## Comparison of point defects in crystals that contain tellurium by outward shift of the neighbours and defect formation energy

Here you will find 7 point defects in crystals that contain tellurium with their outward shift of the neighbours and defect formation energy, each value calculated using rev-vdW-DF2 as implemented in Quantum ESPRESSO 7.5.

| crystal | crystal structure | defect | mean outward shift of neighbours (Å) | defect formation energy (eV) |
|---|---|---|---|---|
| GeBi2Sb2Te7 | P-3m1 | Bi-on-Sb antisite, cell of 36 atoms | 0.046 | -0.25 |
| Ge2Sb2Te5 | P-3m1 | Sb vacancy, cell of 35 atoms | -0.035 | 1.16 |
| GeBiSbTe4 | R3m | Bi vacancy, cell of 27 atoms | -0.057 | 1.95 |
| TiMoTe2Se2 | P-6m2 | Ti vacancy, cell of 23 atoms | 0.023 | 2.12 |
| NbMoTe2Se2 | P-6m2 | Mo vacancy, cell of 23 atoms | -0.072 | 2.66 |
| WMo3Te8 | P-6m2 | Te vacancy (site 4 of 4), cell of 35 atoms | -0.238 | 2.77 |
| WTe2 | P6_3/mmc | Te vacancy, +2.4% biaxial strain in the (0001) plane, cell of 23 atoms | -0.175 | 3.18 |

There is a general tendency for a larger outward shift of the neighbours to go with a lower defect formation energy. Do not expect it to hold for every pair. Compare the Ti vacancy in TiMoTe2Se2 with the Sb vacancy in Ge2Sb2Te5. The outward shift of the neighbours is 0.023 Å for the Ti vacancy in TiMoTe2Se2 and -0.035 Å for the Sb vacancy in Ge2Sb2Te5, so the Ti vacancy in TiMoTe2Se2 has the larger outward shift of the neighbours. Even so, its defect formation energy is higher: 2.12 eV against 1.16 eV.

Defect energies are given for neutral defects, with atoms exchanged with the pure elements.